Calculated band gap, density and volume per atom of crystals of space group P-4m2 that contain oxygen

We calculated the band gap, density and volume per atom of 10 crystals of space group P-4m2 that contain oxygen with PBE, using VASP, and the results are collected in the following table.

| crystal | band gap (eV) | density (g/cm³) | volume per atom (Å³) |
|---|---|---|---|
| TaBiO4 | 1.153 | 9.84 | 12.77 |
| Hf3TiO8 | 2.299 | 8.98 | 10.96 |
| HfPbO4 | 0.349 | 9.98 | 12.47 |
| Zr2HfSnO8 | 2.404 | 7.24 | 11.61 |
| Zr2HfSiO8 | 1.642 | 6.53 | 10.96 |
| Zr2NbSiO8 | 0.000 | 5.46 | 10.93 |
| Zn3CdO4 | 0.238 | 5.75 | 13.44 |
| HfMo2SnO8 | 0.000 | 8.01 | 10.66 |
| Ba3SrCa2Mo2O12 | 2.080 | 5.36 | 14.94 |
| Li4Hf2SiGeO10 | 4.514 | 5.24 | 11.37 |

We find no systematic dependence of the volume per atom on the band gap among these crystals. The present calculations give no indication of whether every crystal considered can be synthesised. Some exist only as hypothetical structures.